**Crystals that contain rhenium: formation energy, volume per atom and net spin moment per atom**

This table covers 14 crystals that contain rhenium. Listed are formation energy, volume per atom and net spin moment per atom, calculated at the PBE+U level with VASP. The mean atomic mass is not a calculated result. It follows from the formula.

\begin{tabular}{lrrrr}
\hline
crystal & formation energy (eV/atom) & volume per atom (Å³) & mean atomic mass (u) & net moment per atom (μB) \\
\hline
MnReO3F2 (Cmcm) & -2.32 & 13.80 & 46.73 & 0.00 \\
Mn4Re2O9 (P-3c1) & -1.93 & 11.73 & 49.08 & 0.00 \\
La3CrReO9 (P-1) & -3.08 & 14.23 & 57.07 & 0.00 \\
Sr3CrReO7 (I4mm) & -2.73 & 13.50 & 51.09 & 0.00 \\
Sr4Co3ReO12 (P4/mmm) & -2.30 & 12.29 & 45.27 & 0.10 \\
Ba4NiRe2O12 (R3m) & -2.63 & 14.63 & 61.71 & 0.10 \\
VReO3F2 (Cmcm) & -2.37 & 13.44 & 46.16 & 0.29 \\
Mn3ReO6 (P-1) & -2.00 & 11.43 & 44.70 & 0.40 \\
Sr2MnReO6 (Fm-3m) & -2.63 & 13.32 & 51.24 & 0.40 \\
V2ReO6 (P4\_2/mnm) & -2.32 & 11.06 & 42.68 & 0.56 \\
GdRe3MoSi2 (Pnnm) & -0.38 & 16.96 & 124.00 & 1.01 \\
Eu2RuRe3 (P6\_3/mmc) & 0.34 & 19.29 & 160.60 & 2.28 \\
Gd2ReC2 (Pnma) & -0.32 & 17.30 & 104.95 & 2.86 \\
Eu2ReB2 (Pnma) & 0.30 & 21.66 & 102.35 & 2.89 \\
\hline
\end{tabular}

- The 10 entries that contain oxygen have an average net spin moment per atom of 0.18 μB, compared with 2.26 μB for all other entries.
- In most pairs of crystals, the one with the higher formation energy also has the larger net spin moment per atom.
- The tendency does not hold for Mn4Re2O9 and Sr2MnReO6. With formation energy values of -1.93 eV/atom and -2.63 eV/atom, the net spin moment per atom of Mn4Re2O9 is smaller: 0.00 μB against 0.40 μB.